### Computed distance to the site's neighbours and change in volume per atom of point defects in crystals that contain silicon

The table below lists 18 point defects in crystals that contain silicon with their distance to the site's neighbours and change in volume per atom, all calculated with HSE06 in the unnamed code.

\begin{tabular}{lrrrr}
\hline
crystal & crystal structure & defect & mean distance to neighbours (Å) & change in volume (\%) \\
\hline
WSi4C5 & R3m & P-doped, cell of 40 atoms & 1.82 & -0.72 \\
HfSiO4 & I4\_1/amd & Pd-doped, cell of 48 atoms & 1.86 & 1.88 \\
SiGe4SnN8 & I-4 & Al-doped, cell of 28 atoms & 1.87 & 0.27 \\
SiN2 & Pa-3 & Ti-doped, cell of 48 atoms & 2.00 & 1.95 \\
MgSiO3 & Pnma & S-doped, cell of 40 atoms & 2.19 & 4.48 \\
Ca2SiO4 & I4/mmm & 2.78\% Se & 2.21 & 4.72 \\
ZrNi2Si2 & I4/mmm & 10\% Ga & 2.34 & 0.98 \\
CdCu2SiS4 & Pmn2\_1 & Zn-doped, cell of 32 atoms & 2.39 & -1.49 \\
CdCuAgSiSe4 & I-4 & Zn-doped, cell of 32 atoms & 2.56 & -1.30 \\
TiTa2Si2 & P4/mbm & Al-doped, cell of 30 atoms & 2.63 & 0.63 \\
MnAl2Si & P6\_3/mmc & Zn-doped, cell of 32 atoms & 2.64 & 0.07 \\
Nb5Si3 & P6\_3/mcm & 10\% Hf & 2.68 & 1.38 \\
V3Si & Pm-3n & 16.7\% Cr & 2.69 & -2.48 \\
Hf3Si2 & P4/mbm & 8.33\% Nb & 2.72 & -1.43 \\
WSi2 & I4/mmm & Sb-doped, cell of 48 atoms & 2.76 & 2.41 \\
TiSi2 & Fddd & 6.25\% Mg & 2.76 & 0.83 \\
NiSi & P2\_13 & Bi-doped, cell of 32 atoms & 2.81 & 7.21 \\
BaSi2 & P6/mmm & Ca-doped, cell of 36 atoms & 3.40 & -1.29 \\
\hline
\end{tabular}

The change in volume per atom and the distance to the site's neighbours appear unrelated in this table, at least in any clear way. The 3 crystals that contain oxygen have a mean distance to the site's neighbours of 2.09 Å, compared with 2.54 Å for the others. With changes in volume per atom of −1.30 % and −1.29 %, Zn-doped CdCuAgSiSe4 and Ca-doped BaSi2 are almost level, but the distance to the site's neighbours separates them clearly: 2.56 Å against 3.40 Å.